Table of ionisation energy and minimum direct gap for films that contain silicon

I calculated the ionisation energy and minimum direct gap of 16 films that contain silicon with HSE06@PBE, using GPAW, and the values are collected in the table below. I should mention that the geometries were relaxed beforehand with r2SCAN.

| crystal | crystal structure | film | ionisation energy (eV) | minimum direct gap (eV) |
|---|---|---|---|---|
| Si2Ge3Sn(100) | I-4m2 | 8.1 Å, H-capped | 4.7 | 1.47 |
| MgSiO3(001) | C2/c | 7.4 Å | 7.2 | 5.13 |
| MgSiN2(010) | Pna2_1 | 12.9 Å | 6.4 | 4.56 |
| SiGe2(100) | C2/m | 11.9 Å, H-capped | 4.7 | 1.55 |
| SiGe3(11-20) | R3m | 4.0 Å, H-capped | 5.3 | 2.80 |
| SiGe(110) | zinc blende | 7.8 Å, H-capped | 4.9 | 1.85 |
| Si3Ge(100) | Pmn2_1 | 5.9 Å, H-capped | 5.5 | 3.18 |
| SnSiO4(110) | C222_1 | 15.3 Å | 9.6 | 4.66 |
| Si3Sn(100) | Pmn2_1 | 6.0 Å, H-capped | 5.1 | 2.04 |
| SiSn(10-10) | wurtzite | 7.3 Å, H-capped | 4.9 | 1.56 |
| K2SiF6(110) | Fm-3m | 8.6 Å | 10.1 | 8.88 |
| BeSiAs2(110) | I-42d | 15.1 Å | 5.5 | 1.73 |
| GeSiC2(100) | P-4m2 | 11.0 Å, H-capped | 5.2 | 2.89 |
| Si5Sn(010) | Imm2 | 5.9 Å, H-capped | 4.6 | 1.75 |
| Li2SiO3(110) | Cmc2_1 | 4.6 Å | 7.8 | 5.96 |
| SiC(10-10) | wurtzite | 5.3 Å, H-capped | 5.7 | 4.61 |

There is a loose tendency for crystals with a higher ionisation energy to have a larger minimum direct gap too. An exception I noticed is BeSiAs2(110): its ionisation energy of 5.5 eV is above the 5.1 eV of Si3Sn(100), but its minimum direct gap, 1.73 eV, is smaller than the 2.04 eV I get for Si3Sn(100). A further case is SiSn(10-10) compared with Si5Sn(010). With 4.9 eV against 4.6 eV, SiSn(10-10) has a higher ionisation energy, though its minimum direct gap is smaller, at 1.56 eV for SiSn(10-10) and 1.75 eV for Si5Sn(010). The spread in ionisation energy is set by K2SiF6(110), at 10.1 eV, and Si5Sn(010), at 4.6 eV. I averaged the ionisation energy separately: 8.2 eV for the 3 crystals that contain oxygen, and 5.6 eV for the rest.